Results for crystals with the fluorite structure that contain fluorine: mean nearest-neighbour distances

For 7 crystals with the fluorite structure that contain fluorine, the following table gives the mean nearest-neighbour distances as calculated with r2SCAN+rVV10 in VASP. We take the mean atomic mass directly from the formula rather than from the calculations.

| crystal | mean nearest-neighbour distance (Å) | mean atomic mass (u) |
|---|---|---|
| MgF2 | 2.117 | 21 |
| CdF2 | 2.331 | 50 |
| PbF2 | 2.552 | 82 |
| CaF2 | 2.351 | 26 |
| HgF2 | 2.399 | 80 |
| BaF2 | 2.685 | 58 |
| SrF2 | 2.500 | 42 |

In most cases, a crystal with a higher mean atomic mass also has a larger mean nearest-neighbour distance. The tendency does not hold for CdF2 and CaF2. With 50 u against 26 u, CdF2 has the higher mean atomic mass, yet its mean nearest-neighbour distance is smaller: 2.331 Å against 2.351 Å. The series MgF2 2.117 Å, CaF2 2.351 Å, SrF2 2.500 Å, BaF2 2.685 Å replaces one element by the next one down its group, and the mean nearest-neighbour distance increases at every step. BaF2 has the largest mean nearest-neighbour distance in the table, 2.685 Å, and MgF2 has the smallest, 2.117 Å.